The table below lists the density, volume per atom and band gap of 7 crystals of space group Cmc2_1, which I calculated with PBEsol in GPAW. The column with the mean atomic mass needs no calculation, since the formula already fixes it.

```json
[
  {"crystal": "HfGeTe4", "density (g/cm³)": 7.45, "volume per atom (Å³)": 28.29, "mean atomic mass (u)": 126.9, "band gap (eV)": 0.165},
  {"crystal": "TaVO4", "density (g/cm³)": 7.15, "volume per atom (Å³)": 11.45, "mean atomic mass (u)": 49.3, "band gap (eV)": 0.223},
  {"crystal": "GeSnS2", "density (g/cm³)": 4.80, "volume per atom (Å³)": 22.08, "mean atomic mass (u)": 63.9, "band gap (eV)": 0.526},
  {"crystal": "Na2S3", "density (g/cm³)": 2.30, "volume per atom (Å³)": 20.56, "mean atomic mass (u)": 28.4, "band gap (eV)": 1.101},
  {"crystal": "Cs2S3", "density (g/cm³)": 3.65, "volume per atom (Å³)": 32.95, "mean atomic mass (u)": 72.4, "band gap (eV)": 1.287},
  {"crystal": "ScTaO4", "density (g/cm³)": 6.35, "volume per atom (Å³)": 12.63, "mean atomic mass (u)": 48.3, "band gap (eV)": 3.380},
  {"crystal": "B2O3", "density (g/cm³)": 3.09, "volume per atom (Å³)": 7.48, "mean atomic mass (u)": 13.9, "band gap (eV)": 8.442}
]
```

Where the mean atomic mass is higher, the volume per atom is mostly larger as well. Not every pair fits. For TaVO4 and Na2S3 the mean atomic mass is 49.3 u and 28.4 u, the volume per atom 11.45 Å³ and 20.56 Å³, so TaVO4 has the smaller volume per atom in spite of its higher mean atomic mass. Of the crystals in the table, 3 contain oxygen. Their mean volume per atom is 10.52 Å³, against 25.97 Å³ for the remaining ones.